Here we compare 12 point defects in crystals that contain sodium in terms of their gap between filled and empty levels and outward shift of the neighbours. The values were computed with PBEsol, using VASP.

| crystal | crystal structure | defect | gap between filled and empty levels (eV) | mean outward shift of neighbours (Å) |
|---|---|---|---|---|
| NaI | rock salt | Na vacancy, cell of 31 atoms | 0.00 | 0.051 |
| NaRhO2 | R-3m | Rh-on-Na antisite, −3% biaxial strain in the (0001) plane, cell of 28 atoms | 0.72 | -0.043 |
| NaYS2 | R-3m | Na vacancy, cell of 27 atoms | 0.00 | 0.041 |
| NaH | rock salt | Na vacancy, cell of 31 atoms | 0.00 | 0.166 |
| NaZnP | P4/nmm | Zn-on-Na antisite, cell of 24 atoms | 0.00 | -0.031 |
| NaAgSe | P4/nmm | Ag-on-Na antisite, cell of 24 atoms | 0.00 | -0.046 |
| Na2SeO3 | P321 | Se vacancy, cell of 35 atoms | 0.00 | -0.433 |
| Na2AlGaO4 | C2/m | Ga-on-Al antisite, cell of 32 atoms | 3.69 | 0.059 |
| Cs2NaAlCl6 | Fm-3m | Cl vacancy, cell of 29 atoms | 0.10 | -0.060 |
| Na3TaS4 | P-43m | S vacancy, cell of 31 atoms | 1.52 | 0.285 |
| NaClO4 | Cmcm | Cl vacancy, cell of 35 atoms | 0.38 | -0.219 |
| KNaMg2As2 | P4mm | Mg vacancy, cell of 23 atoms | 0.00 | 0.048 |

The outward shift of the neighbours is largest for the S vacancy in Na3TaS4 (0.285 Å) and smallest for the Se vacancy in Na2SeO3 (-0.433 Å). No clear connection between the gap between filled and empty levels and the outward shift of the neighbours emerges from these data. The 4 crystals that contain oxygen have a mean outward shift of the neighbours of -0.159 Å, the others one of 0.057 Å.